The table lists the mean nearest-neighbour distance, density and formation energy of 11 crystals of space group Immm, calculated with MACE-MPA-0 in MACE 0.3.16.

```
crystal,mean nearest-neighbour distance (Å),density (g/cm³),formation energy (eV/atom)
Pd3Ir2,2.70,15.79,0.152
IrRu2,2.71,15.36,0.021
Cu2Rh,2.61,9.88,0.073
Zr2HfN3,2.27,9.26,-1.775
Zr2HfCN2,2.28,9.05,-1.553
LuY2N3,2.41,7.60,-1.793
Ge2SnTeSe2,2.87,5.88,-0.218
Sc3RuC4,1.88,5.13,-0.548
Ca2Cu3O5,2.05,5.04,-1.622
Zr3SiO8,1.94,4.99,-3.194
Ca2CuO3,2.07,4.11,-2.308
```

The highest formation energy in the table belongs to Pd3Ir2 (0.152 eV/atom), the lowest to Zr3SiO8 (-3.194 eV/atom). The formation energy generally follows the density: a higher density mostly comes with a higher formation energy.

The tendency does not hold for Zr2HfN3 and Ge2SnTeSe2. With 9.26 g/cm³ against 5.88 g/cm³, Zr2HfN3 leads in density, while its formation energy of -1.775 eV/atom is lower than the -0.218 eV/atom of Ge2SnTeSe2. A mean formation energy of -2.375 eV/atom holds for the 3 crystals that contain oxygen, and a mean of -0.705 eV/atom for all others. In density, Ca2Cu3O5 and Zr3SiO8 are close, at 5.04 g/cm³ and 4.99 g/cm³, yet in formation energy they are well apart, at -1.622 eV/atom and -3.194 eV/atom.